The following table contains the mean nearest-neighbour distance and surface energy of 10 films with (11-20) faces. None of the values are measured. They were obtained from calculations with MACE-MPA-0 in MACE.

| crystal | crystal structure | film | mean nearest-neighbour distance (Å) | surface energy (J/m²) |
|---|---|---|---|---|
| InAg2(11-20) | R-3m | 6.3 Å | 2.8381 | 0.52 |
| CuAuSn2(11-20) | P-3m1 | 6.5 Å | 2.6965 | 0.61 |
| In4CoAu(11-20) | R-3m | 6.8 Å | 2.6709 | 0.73 |
| TaCu(11-20) | R-3m | 8.3 Å | 2.6412 | 1.83 |
| Zn3Ag(11-20) | P-6m2 | 7.2 Å | 2.6241 | 0.75 |
| Ce2NiSi3(11-20) | P-6m2 | 8.1 Å | 2.5133 | 1.25 |
| Ga2SbAs(11-20) | R3m | 6.2 Å | 2.5086 | 0.45 |
| Al2SbAs(11-20) | R3m | 8.5 Å | 2.5033 | 0.52 |
| Ag2F(11-20) | CdI2 type | 6.1 Å | 2.4453 | 0.65 |
| NbCrC2(11-20) | P-6m2 | 7.3 Å | 2.0053 | 2.10 |

The mean nearest-neighbour distance ranges from 2.0053 Å for NbCrC2(11-20) to 2.8381 Å for InAg2(11-20). The mean nearest-neighbour distance does not follow the surface energy in any evident way here.